### Minimum direct gaps of crystals that contain thallium

The minimum direct gaps of 8 crystals that contain thallium, calculated at the LDA level with VASP, are listed in the table. All calculations were carried out on structures previously relaxed with r2SCAN. The values of the mean atomic mass are derived from the composition alone and are not results of the calculations.

| crystal | structure | minimum direct gap (eV) | mean atomic mass (u) |
|---|---|---|---|
| TlPbI3 | Pnma | 2.235 | 158.46 |
| GaTlTe2 | I4/mcm | 0.440 | 132.33 |
| TlAgSe | Pnma | 0.514 | 130.41 |
| TlAgTe | Pnma | 0.569 | 146.62 |
| Tl2SeBr6 | Fm-3m | 1.875 | 107.46 |
| TlPbBr3 | Pnma | 2.589 | 130.26 |
| Tl2SnPbF6 | P4/mmm | 0.754 | 84.87 |
| CsTlCl3 | Fm-3m | 1.516 | 88.73 |

Within this table, the mean atomic mass shows no systematic dependence on the minimum direct gap. Averaged over the 3 crystals that contain lead, the minimum direct gap amounts to 1.859 eV. The average over the rest of the table is 0.983 eV.